Band gap and mean nearest-neighbour distance of crystals of space group C2/m that contain oxygen

The band gap and mean nearest-neighbour distance shown for these 12 crystals of space group C2/m that contain oxygen come from r2SCAN calculations run in VASP 6.6.1. The column of mean atomic mass is taken from the formula of each crystal.

| crystal | band gap (eV) | mean nearest-neighbour distance (Å) | mean atomic mass (u) |
|---|---|---|---|
| Na2LaYO4 | 4.6 | 2.35 | 42.22 |
| Ca2AuO3 | 0.0 | 2.17 | 54.19 |
| LaY5Nb2O14 | 3.4 | 2.09 | 45.15 |
| Ca2ZrTiO6 | 3.3 | 2.05 | 31.52 |
| K2WO4 | 5.2 | 2.04 | 46.58 |
| K2MoO4 | 4.7 | 2.03 | 34.02 |
| MoPb2O5 | 3.1 | 1.98 | 73.79 |
| Ti3O5 | 0.0 | 1.94 | 27.95 |
| ScInCu2O4 | 1.5 | 1.91 | 43.86 |
| Y2Ti2O7 | 4.4 | 1.90 | 35.05 |
| MgTa2O6 | 4.9 | 1.88 | 53.58 |
| Cu7AgO4 | 0.7 | 1.86 | 51.39 |

At 2.35 Å, the mean nearest-neighbour distance of Na2LaYO4 is the largest in the table. That of Cu7AgO4, at 1.86 Å, is the smallest. The mean nearest-neighbour distance does not follow the mean atomic mass in any clear way here.